Below, the minimum direct gaps of 12 crystals of space group P4/mmm are shown. These values were obtained from HSEsol calculations in VASP 6.6.1. Before these calculations, the structures had been relaxed with r2SCAN. Unlike the other columns, the mean atomic mass is taken from the formula. No calculation is needed for it.

| crystal | minimum direct gap (eV) | mean atomic mass (u) |
|---|---|---|
| Pb2TeSe | 0.530 | 155.2 |
| NbPbNO2 | 0.693 | 69.2 |
| Sc5InN6 | 1.087 | 35.3 |
| CsLaTi2O6 | 2.990 | 46.4 |
| ZrHfPb2O6 | 3.422 | 78.0 |
| Sr3ZrTi2O9 | 3.519 | 39.6 |
| Sr2TiSnO6 | 3.700 | 43.8 |
| Ba2ZrTiO6 | 3.772 | 51.0 |
| LaYSc2O6 | 3.979 | 41.4 |
| LaYIn2O6 | 4.086 | 55.3 |
| SrHf2PbO6 | 4.552 | 74.8 |
| NaLaHf2O6 | 5.265 | 61.5 |

No clear tendency links the minimum direct gap to the mean atomic mass in these data. Of these crystals, 3 contain hafnium. Their mean minimum direct gap is 4.413 eV. For the others, it is 2.706 eV.